For 11 single layers, the electron affinity, ionisation energy and band gap were calculated with HSE06@PBE in GPAW 26.7.0 and collected in the table below. Before these calculations, all structures had been relaxed using PBEsol.

```
crystal      electron affinity (eV)  ionisation energy (eV)  band gap (eV)
In2Te5                          3.6                   5.307           1.68
ZnAl2O4                         2.5                   6.215           3.71
Bi4Sb2Te7S2                     4.3                   5.408           1.09
ZrTe2O8                         5.7                  10.399           4.74
Zr3PtSe8                        4.7                   5.709           0.97
Hf4SeS7                         4.8                   6.688           1.90
PbSeO3                          5.0                   7.076           2.06
Zr3Se4S2                        4.7                   6.207           1.46
AlHS2                           3.1                   6.005           2.90
AlIn2Se3                        3.6                   6.399           2.75
NaAgBi2Cl8                      4.3                   7.418           3.12
```

A higher ionisation energy mostly went together with a larger band gap. An exception was Hf4SeS7: its ionisation energy of 6.688 eV was higher than the 6.005 eV of AlHS2, yet its band gap, 1.90 eV, was smaller than that of AlHS2, 2.90 eV.